Crystals of four elements compared by formation energy and density

The table lists formation energy and density for 10 crystals of four elements, calculated with PET-OMat-S in UPET 0.3.1.

```
crystal              formation energy (eV/atom)  density (g/cm³)
Hg2Pb3SeS4 (R3m)                        -0.3062             8.03
CoNiPdPt (Cmmm)                          0.0132            13.00
MnCo2NiB2 (Cm)                          -0.2726             7.90
ZrTiV2N4 (Pmm2)                         -1.3552             6.19
Tl2Cd2I3Cl3 (P-4m2)                     -0.9163             4.81
Al6CoAg4Pt (P4/mmm)                     -0.2661             7.54
InNiCuSn (Pmm2)                          0.0234             8.30
Ti2NbCN2 (P3m1)                         -1.2978             6.15
VAl2Fe4W (P4/mmm)                       -0.3381             8.81
AgAuSn6Bi2 (P2)                          0.0069             8.68
```

The formation energy and the density tend to rise together: a higher formation energy usually comes with a higher density. Compare Al6CoAg4Pt with VAl2Fe4W. With -0.2661 eV/atom, Al6CoAg4Pt has a higher formation energy than VAl2Fe4W (-0.3381 eV/atom), and still its density of 7.54 g/cm³ is lower than that of VAl2Fe4W, which is 8.81 g/cm³. Averaged over the 3 crystals that contain nickel, the density is 9.73 g/cm³, against 7.17 g/cm³ for the rest. CoNiPdPt tops the table in density with 13.00 g/cm³, while Tl2Cd2I3Cl3 comes last with 4.81 g/cm³.